Entries: 11 crystals of space group R3m. Columns: elastic constant C33, c-axis Drude plasma energy and electron mean free path at 300 K, as calculated with PBEsol in the unnamed code.

```
crystal   C33 (GPa)  c-axis Drude plasma energy (eV)  electron mean free path at 300 K (nm)
TaMoN        463.20                            4.927                                    3.0
GaMo2C       353.29                            3.333                                    6.6
V2AlC        338.84                            2.182                                    8.1
ZrHfC        227.32                            3.353                                    7.2
TiVMoC2      455.93                            4.182                                    7.6
TaVC2        334.50                            3.800                                    4.1
TaVWC2       492.85                            6.483                                    2.6
TaVMoC2      464.93                            6.127                                    2.8
ZrNbMoC2     423.72                            3.726                                    7.7
HfVMoC2      454.69                            3.712                                    8.1
WMoC         559.14                            5.306                                    7.1
```

The c-axis Drude plasma energy ranges from 2.182 eV for V2AlC to 6.483 eV for TaVWC2. As a rule, though not without exceptions, a crystal with a higher c-axis Drude plasma energy also has a higher elastic constant C33. Not every pair follows this. For ZrHfC the c-axis Drude plasma energy is 3.353 eV, for V2AlC it is 2.182 eV, yet the elastic constant C33 of ZrHfC, at 227.32 GPa, is lower than the 338.84 GPa of V2AlC. Of the entries, 4 contain tantalum. Their c-axis Drude plasma energy averages 5.334 eV, that of the others 3.685 eV.